## Calculated mean nearest-neighbour distance, Fermi velocity and density of crystals of two elements

This table holds mean nearest-neighbour distance, Fermi velocity and density for 15 crystals of two elements. The calculations used PBE+D3(BJ) as implemented in VASP 6.6.1.

| crystal | mean nearest-neighbour distance (Å) | mean Fermi velocity (×10⁵ m/s) | density (g/cm³) |
|---|---|---|---|
| VO2 (CdI2 type) | 1.9369 | 1.4 | 4.253 |
| Zn2N (R-3m) | 2.1210 | 6.9 | 6.610 |
| GaN (WC type) | 2.1665 | 4.9 | 6.885 |
| WS3 (ReO3 type) | 2.3248 | 5.3 | 4.626 |
| CuBr2 (C2/m) | 2.4189 | 3.6 | 5.051 |
| AuSe (wurtzite) | 2.4880 | 4.9 | 9.225 |
| AuSe3 (P4/mmm) | 2.5868 | 11.2 | 8.376 |
| CrBr2 (CdI2 type) | 2.6359 | 1.4 | 4.746 |
| NaS2 (CdI2 type) | 2.6365 | 3.6 | 2.584 |
| RhTe2 (CdI2 type) | 2.6459 | 6.6 | 8.530 |
| AuSe (NiAs type) | 2.7595 | 5.3 | 11.067 |
| TaAs2 (I4/mmm) | 2.7638 | 9.1 | 11.235 |
| PtSb2 (I4/mmm) | 2.8805 | 7.5 | 11.148 |
| CdTe (NiAs type) | 3.0252 | 4.8 | 7.199 |
| SbTe (P6_3/mmc) | 3.0389 | 5.1 | 5.520 |

The highest density is found for TaAs2 (11.235 g/cm³), the lowest density for NaS2 (2.584 g/cm³). Where the Fermi velocity is higher, the density is usually higher too. Compare Zn2N and AuSe (wurtzite). Zn2N has a higher Fermi velocity (6.9 ×10⁵ m/s, against 4.9 ×10⁵ m/s for AuSe (wurtzite)), but a lower density (6.610 g/cm³, against 9.225 g/cm³). Crystals that contain selenium (3 of them) average 9.556 g/cm³ in density, the rest 6.532 g/cm³.